## Exercise: volume per atom and formation energy for a set of crystals that contain indium

The volume per atom and formation energy of 11 crystals that contain indium appear in the table that follows. They come from calculations with SCAN, carried out in VASP. The mean atomic mass column is obtained from the formula alone, not from the computed results.

| crystal | structure | volume per atom (Å³) | formation energy (eV/atom) | mean atomic mass (u) |
|---|---|---|---|---|
| InBi | zinc blende | 38.1 | -0.0861 | 162 |
| GaInP2 | P3m1 | 22.8 | -0.3464 | 62 |
| InBN2 | R3m | 10.5 | 0.0280 | 38 |
| InI | rock salt | 42.2 | -0.6042 | 121 |
| GaIn2SbAs2 | Imm2 | 28.3 | -0.2721 | 95 |
| InAgSb2 | P-6m2 | 26.0 | 0.0499 | 117 |
| In2Sn | antifluorite | 30.3 | 0.0138 | 116 |
| InAs | zinc blende | 28.2 | -0.3269 | 95 |
| GaIn3As4 | P-43m | 26.7 | -0.3219 | 89 |
| KInSn | half-Heusler | 33.4 | -0.1722 | 91 |
| In5Sb3As2 | I-4m2 | 32.1 | -0.2112 | 109 |

The mean atomic mass and the volume per atom broadly rise together: the crystals with a higher mean atomic mass are, for the most part, those with a larger volume per atom. Compare InAgSb2 with KInSn: InAgSb2 has the higher mean atomic mass, 117 u as against 91 u, and yet its volume per atom (26.0 Å³) is smaller than that of KInSn (33.4 Å³).